# Results: volume per atom, minimum direct gap and effective electron mass of crystals that contain oxygen

The values of volume per atom, minimum direct gap and effective electron mass shown here for 6 crystals that contain oxygen come from r2SCAN calculations carried out in the unnamed code. No calculation is needed for the mean atomic mass, which is fixed by the chemical formula.

```
crystal    structure  volume per atom (Å³)  minimum direct gap (eV)  mean atomic mass (u)  electron mass (mₑ)
BaSrPb2O6       Imm2                 15.32                    0.490                  73.5               0.427
SiGeSnO6          P1                 14.35                    3.833                  35.0               0.482
ScTaPb2O6     P2_1/c                 13.35                    3.061                  73.6               0.355
GaInCdO4         R3m                 12.73                    1.230                  51.6               0.197
KScSn2O6      P4/mmm                 12.72                    2.796                  41.7               0.379
Si3GeO8         C2/m                  8.15                    4.901                  23.7               0.467
```

In this set, GaInCdO4 has the smallest effective electron mass, at 0.197 mₑ, and SiGeSnO6 the largest effective electron mass, at 0.482 mₑ. A higher mean atomic mass tends to go with a smaller effective electron mass, although not in every case. One exception is BaSrPb2O6 against GaInCdO4: BaSrPb2O6 has the higher mean atomic mass (73.5 u against 51.6 u), yet its effective electron mass is larger, at 0.427 mₑ compared with 0.197 mₑ.